### Films with (110) faces: mean nearest-neighbour distance and surface energy

I ran 13 films with (110) faces through MACE at the MACE-MPA-0 level. The table gives their mean nearest-neighbour distance and surface energy.

```
crystal,crystal structure,film,mean nearest-neighbour distance (Å),surface energy (J/m²)
ZnPb(110),CsCl type,10.4 Å,3.1113,0.295
Sn(110),I4_1/amd,6.2 Å,3.0388,0.484
AlSb(110),zinc blende,13.2 Å,2.6690,0.529
RuO2(110),rutile,12.6 Å,1.9547,1.086
Al2CoCu(110),Cmme,6.4 Å,2.4504,1.432
CoNiPt2(110),Pmmm,4.4 Å,2.5699,1.725
Ti2AlRu(110),P4/mmm,4.4 Å,2.5672,1.738
TiAlCo2(110),P4/mmm,4.1 Å,2.3716,1.850
WMoN(110),P2/m,9.9 Å,2.1041,1.877
Al2CoRu(110),P4/mmm,6.2 Å,2.4918,2.120
Mo6C5(110),C2/m,4.4 Å,2.0192,2.324
FeNi(110),P4/mmm,8.9 Å,2.4756,2.576
BN(110),zinc blende,16.6 Å,1.5480,2.856
```

Of all these crystals, BN(110) has the highest surface energy and ZnPb(110) the lowest. The values are 2.856 J/m² and 0.295 J/m². There is a rough inverse trend. A higher surface energy mostly comes with a smaller mean nearest-neighbour distance. Al2CoRu(110) and RuO2(110) go against this. Al2CoRu(110) has the higher surface energy of the two (2.120 J/m² against 1.086 J/m²), but its mean nearest-neighbour distance is larger: 2.4918 Å against 1.9547 Å. FeNi(110) does not follow the tendency either, compared with WMoN(110). Its surface energy is higher, at 2.576 J/m² against 1.877 J/m². Its mean nearest-neighbour distance is larger, though, at 2.4756 Å against 2.1041 Å.